Films with (10-10) faces: minimum direct gap and electron affinity

Here are 12 films with (10-10) faces, and for each one we've got the minimum direct gap and electron affinity, computed with PBEsol using GPAW 26.7.0.

| crystal | crystal structure | film | minimum direct gap (eV) | electron affinity (eV) |
|---|---|---|---|---|
| CsMgCl3(10-10) | P6_3/mmc | 12.5 Å | 5.15 | 1.076 |
| Ca2HN(10-10) | P-3m1 | 15.0 Å | 0.72 | 1.362 |
| Ca2PbF6(10-10) | P-3m1 | 6.8 Å | 4.96 | 2.193 |
| ScAlN2(10-10) | R-3m | 3.5 Å | 1.85 | 2.743 |
| ZrSiC2(10-10) | P6_3mc | 14.2 Å | 0.38 | 3.001 |
| CuI(10-10) | wurtzite | 14.5 Å | 1.44 | 3.208 |
| ZnSe(10-10) | wurtzite | 3.5 Å | 2.29 | 3.431 |
| ZnTe(10-10) | P6_3mc | 3.7 Å | 1.96 | 3.475 |
| MgZnSe2(10-10) | P6_3mc | 3.5 Å | 2.49 | 3.484 |
| Sc2GaInO6(10-10) | P-3m1 | 11.7 Å | 2.11 | 3.487 |
| NaSnSb(10-10) | P6_3mc | 3.7 Å | 0.74 | 4.102 |
| CdPb2SeS2(10-10) | P-3m1 | 10.7 Å | 0.79 | 4.426 |

The largest electron affinity in the table belongs to CdPb2SeS2(10-10), at 4.426 eV, and the smallest to CsMgCl3(10-10), at 1.076 eV. There's no obvious trend connecting minimum direct gap with electron affinity in these data. If you split off the 3 crystals that contain selenium, their average electron affinity is 3.780 eV, compared with 2.739 eV for the others.